### Table of maximum atomic spin moment and Fermi velocity for crystals of two elements

Calculated with WC in PySCF 2.15.1, the maximum atomic spin moment and Fermi velocity of 7 crystals of two elements are set out below. Each structure had first been relaxed with PBEsol. The mean atomic mass requires no calculation, being determined by the formula.

```
crystal    structure  max. spin moment of an atom (μB)  mean Fermi velocity (×10⁵ m/s)  mean atomic mass (u)
GdIn       CsCl type                             7.263                            4.35                136.03
GdSb       rock salt                             7.056                            7.51                139.50
GdBi       rock salt                             7.053                            7.45                183.12
MnTe       NiAs type                             4.222                            3.43                 91.27
FeO        rock salt                             3.747                            3.34                 35.92
TiCu       CsCl type                             1.067                            3.13                 55.71
MoP      zinc blende                             0.837                            2.75                 63.46
```

The values of maximum atomic spin moment span the interval between MoP, with 0.837 μB, and GdIn, with 7.263 μB. On the whole, a larger maximum atomic spin moment goes with a higher Fermi velocity. Compare GdIn with GdSb: the maximum atomic spin moment is 7.263 μB for GdIn and 7.056 μB for GdSb, so larger for GdIn, whereas the Fermi velocity of GdIn, 4.35 ×10⁵ m/s, is lower than that of GdSb, 7.51 ×10⁵ m/s. Taking the 3 crystals that contain gadolinium separately gives a mean maximum atomic spin moment of 7.124 μB, while the remaining crystals average 2.468 μB.